**Calculated band gaps for a set of crystals that contain sulfur**

The table lists the band gaps of 8 crystals that contain sulfur, calculated at the HSE06@PBE level with GPAW. The geometries used here were obtained from an earlier relaxation with LDA. The mean atomic mass is fixed by the chemical formula and therefore does not depend on the calculations.

```
crystal            band gap (eV)  mean atomic mass (u)
Zn5Hg3S8 (Pm)                1.9                  74.1
SiGeSe2S2 (C2)               2.5                  53.8
AlInS3 (P6_3/mmc)            2.3                  47.6
Ge4SN4O (Cm)                 4.1                  39.5
Zn2SeS (P3m1)                2.8                  60.4
MgSnSeS (R3m)                0.7                  63.5
MgS (P6_3mc)                 4.6                  28.2
Zn2CdS3 (P3m1)               2.7                  56.6
```

The band gap ranges from 0.7 eV for MgSnSeS to 4.6 eV for MgS. The band gap generally runs counter to the mean atomic mass, being smaller in crystals whose mean atomic mass is higher. One departure from the trend concerns Zn2SeS and AlInS3: the mean atomic mass of Zn2SeS is higher (60.4 u versus 47.6 u), yet its band gap (2.8 eV) is larger than that of AlInS3 (2.3 eV). For the 3 entries that contain selenium, the mean band gap amounts to 2.0 eV, as against 3.1 eV for the rest.